# Mean nearest-neighbour distance, density and band gap for a set of crystals of space group R-3m

This table contains mean nearest-neighbour distance, density and band gap of 8 crystals of space group R-3m. The values come from rev-vdW-DF2 calculations run in VASP 6.6.1. The mean atomic mass follows directly from the composition and is not a calculation result.

| crystal | mean nearest-neighbour distance (Å) | density (g/cm³) | mean atomic mass (u) | band gap (eV) |
|---|---|---|---|---|
| MgCN2 | 1.4727 | 2.45 | 16.08 | 3.67 |
| ZnCl2 | 2.4733 | 3.55 | 45.43 | 4.02 |
| LaCl | 2.9070 | 4.51 | 87.18 | 0.00 |
| GeI2 | 3.0180 | 5.03 | 108.81 | 1.90 |
| Sb2Te3 | 3.0605 | 6.37 | 125.26 | 0.00 |
| BaPb2C2O6F2 | 1.7109 | 6.50 | 54.60 | 4.14 |
| PdPt3S8 | 2.3964 | 6.62 | 79.01 | 0.36 |
| PbSb2Te4 | 3.1087 | 6.86 | 137.30 | 0.17 |

The data show a tendency for band gap to decrease as mean atomic mass increases: entries with a higher mean atomic mass mostly have a smaller band gap. Compared with MgCN2, BaPb2C2O6F2 has a higher mean atomic mass (54.60 u against 16.08 u) but a larger band gap (4.14 eV against 3.67 eV), contrary to the tendency.